### Films that contain aluminium: ionisation energy and band gap

For 10 films that contain aluminium, the table gives the ionisation energy and band gap as calculated with HSE06@PBE using GPAW 26.7.0. The crystal structures were relaxed with PBEsol beforehand.

| crystal | crystal structure | film | ionisation energy (eV) | band gap (eV) |
|---|---|---|---|---|
| AlGa2P3(100) | I-4m2 | 5.8 Å | 5.958 | 1.08 |
| Al2In2S5O(100) | C2 | 18.1 Å | 6.309 | 1.83 |
| AlGaInN3(100) | P2_1 | 9.8 Å | 6.362 | 2.57 |
| Al2InAs3(11-20) | P3m1 | 4.1 Å | 5.847 | 2.46 |
| AlBP2(11-20) | P3m1 | 13.9 Å | 4.968 | 1.17 |
| GaAlP2(11-20) | P3m1 | 3.8 Å | 6.379 | 2.87 |
| Al2GaP3(010) | – | 12 Å, P at the surface | 6.018 | 1.96 |
| Al2GaN3(100) | Cmc2_1 | 14.1 Å | 6.794 | 4.08 |
| AlInP2(010) | Cm | 6.0 Å | 6.031 | 1.91 |
| InAlN2(010) | Pmc2_1 | 17.3 Å | 6.035 | 2.16 |

Crystals with a larger band gap tend to have a higher ionisation energy, though not in every case. Compared with Al2In2S5O(100), Al2InAs3(11-20) has the larger band gap (2.46 eV against 1.83 eV) and still the lower ionisation energy (5.847 eV against 6.309 eV).